Calculated density, volume per atom and band gap of crystals of space group Pmn2_1

The table below lists density, volume per atom and band gap for 6 crystals of space group Pmn2_1, all calculated at the PBEsol level with CP2K.

```
crystal     density (g/cm³)  volume per atom (Å³)  band gap (eV)
ZrTaSi2                 8.4                16.210            0.0
NbCo2MoSi2              7.9                12.735            0.0
Cd2TeSe                 5.6                31.708            0.2
In2AsP                  5.1                27.170            0.0
Ga2AsP                  4.7                21.606            0.7
Al2AsP                  3.0                21.986            1.6
```

Going down the group in Al2AsP 1.6 eV, Ga2AsP 0.7 eV, In2AsP 0.0 eV, the band gap decreases every time. Looking across the table, density tends to fall as band gap rises, although the trend is not strict. For Cd2TeSe and In2AsP, things go the other way: Cd2TeSe leads in band gap with 0.2 eV against 0.0 eV, but its density is higher, at 5.6 g/cm³ compared with 5.1 g/cm³. Taking the 3 crystals that contain phosphorus separately, their mean band gap is 0.8 eV, and that of the others 0.1 eV.